## Mean nearest-neighbour distance and density for crystals of three elements

The table gives mean nearest-neighbour distance and density for 12 crystals of three elements, calculated with PBE+D3(BJ) in VASP 6.6.1. Unlike the other columns, mean atomic mass follows from the formula alone.

```
crystal,mean nearest-neighbour distance (Å),density (g/cm³),mean atomic mass (u)
SrH4O3 (Pmc2_1),1.196,3.11,17.5
BeSO4 (F-43m),1.486,1.96,17.5
AlB2P3 (P-6m2),2.005,2.55,23.6
MgZnO2 (Pm),1.975,4.21,30.4
SrGeO3 (P6_3mc),2.059,5.15,41.6
PtMoS4 (P-6m2),2.419,6.47,69.9
CaZnBr4 (C2/m),2.694,4.14,70.8
Mo4Se7S (R3m),2.483,6.91,80.7
SiSnTe (P4/nmm),2.886,6.34,91.5
Hf4Se5S3 (Cm),2.580,7.14,100.4
Sb4Te5S (P-1),2.974,6.35,115.7
Bi4SeS (P-3m1),2.980,8.94,157.8
```

The tendency is for the mean nearest-neighbour distance to be larger in crystals whose mean atomic mass is higher. MgZnO2 goes against this. Its mean atomic mass is higher than that of AlB2P3 (30.4 u against 23.6 u), yet its mean nearest-neighbour distance is smaller (1.975 Å against 2.005 Å).